For 16 crystals that contain lithium, the mean nearest-neighbour distance and density given here were computed at the PBEsol level using the unnamed code. The mean atomic mass given in the table is derived from the composition alone.

\begin{tabular}{lrrr}
\hline
crystal & mean nearest-neighbour distance (Å) & density (g/cm³) & mean atomic mass (u) \\
\hline
LiAu5 (F-43m) & 2.85 & 14.90 & 165 \\
LiPt (WC type) & 2.63 & 12.44 & 101 \\
LiTaTlP3 (Ama2) & 2.51 & 7.08 & 81 \\
Li2In5Ag (I4/mmm) & 3.09 & 6.94 & 87 \\
Li3Ag3AsP (P3m1) & 2.57 & 5.74 & 56 \\
Sr2LiPt (Cm) & 2.85 & 4.98 & 94 \\
Li2Mg2BiAs (P2\_1/m) & 2.71 & 4.82 & 58 \\
LiAlCd2Se4 (I-42m) & 2.47 & 4.69 & 72 \\
LiAlTe2 (P3m1) & 2.74 & 4.63 & 72 \\
LiTaAlP3 (Ama2) & 2.39 & 4.41 & 51 \\
Li7TaO6 (R3) & 1.92 & 4.22 & 23 \\
Li2Nb4O11 (C2/m) & 1.84 & 4.01 & 33 \\
CaLiSn (P-6m2) & 2.95 & 3.79 & 55 \\
Li13Ge5 (P-3m1) & 2.58 & 2.87 & 25 \\
LiPSO (P3m1) & 2.23 & 2.81 & 21 \\
Li2HCl (R-3m) & 2.29 & 1.64 & 13 \\
\hline
\end{tabular}

Of all entries, Li2In5Ag shows the largest mean nearest-neighbour distance (3.09 Å). At the other end stands Li2Nb4O11, with 1.84 Å. There is a general tendency for the mean atomic mass to increase along with the mean nearest-neighbour distance, with some departures from it. One departure concerns CaLiSn and LiPt. The mean nearest-neighbour distance is 2.95 Å for CaLiSn and 2.63 Å for LiPt, while the mean atomic mass is 55 u and 101 u respectively, so the mean atomic mass of CaLiSn is lower despite the larger mean nearest-neighbour distance.